Values of volume per atom, Poisson's ratio and band gap are given for 12 crystals that contain hydrogen. All were obtained from PBEsol calculations performed with Quantum ESPRESSO 7.5.

| crystal | structure | volume per atom (Å³) | Poisson's ratio | band gap (eV) |
|---|---|---|---|---|
| Ba2RuH6 | Fm-3m | 14.0 | 0.297 | 1.77 |
| CaScGeH | P-6m2 | 18.7 | 0.304 | 0.00 |
| Mg2FeH6 | Fm-3m | 7.1 | 0.193 | 1.81 |
| Cs2LiAlH6 | Fm-3m | 14.3 | 0.348 | 2.08 |
| Ca2HN | R-3m | 15.6 | 0.205 | 1.96 |
| Mg4H7F | Amm2 | 10.2 | 0.243 | 3.74 |
| LiSrH3 | cubic perovskite | 10.5 | 0.098 | 1.62 |
| HfTiH4 | P4/mmm | 7.7 | 0.392 | 0.00 |
| LiH | P6_3/mmc | 9.2 | 0.232 | 1.53 |
| HgH2 | rutile | 14.6 | 0.299 | 1.63 |
| CaGaGeH | P3m1 | 16.9 | 0.195 | 0.27 |
| Mg2RuH6 | Fm-3m | 7.9 | 0.217 | 2.98 |

For these crystals, the Poisson's ratio and the band gap appear unrelated. The Poisson's ratio of CaScGeH (0.304) is close to that of HgH2 (0.299). Their band gap, however, differs clearly, at 0.00 eV and 1.63 eV. The Poisson's ratio ranges from 0.098 for LiSrH3 to 0.392 for HfTiH4. Band gaps calculated with PBEsol are usually smaller than measured values.